Listed are 7 silicon vacancies with their maximum gap near the Fermi level and maximum atomic spin moment, as calculated in CP2K with PBEsol. The crystal structures had been relaxed with r2SCAN beforehand.

| crystal | crystal structure | defect | max. gap near the Fermi level (eV) | max. spin moment of an atom (μB) |
|---|---|---|---|---|
| Si2GeSnO8 | Pm | Si vacancy (site 2 of 2), cell of 47 atoms | 1.9 | 0.689 |
| Si3SnO8 | C2 | Si vacancy (site 1 of 2), cell of 23 atoms | 1.9 | 0.908 |
| Na2SiO3 | Cmc2_1 | Si vacancy, cell of 35 atoms | 2.2 | 0.945 |
| Si3Ge3N8 | Cc | Si vacancy (site 1 of 3), cell of 27 atoms | 2.5 | 0.969 |
| Si5GeN8 | Cc | Si vacancy (site 3 of 5), cell of 27 atoms | 3.4 | 0.000 |
| LiSi2N3 | Cmc2_1 | Si vacancy, cell of 35 atoms | 3.8 | 1.491 |
| SiO2 | I-42d | Si vacancy, cell of 23 atoms | 4.3 | 0.887 |

The data gave no sign of a clear link between maximum gap near the Fermi level and maximum atomic spin moment.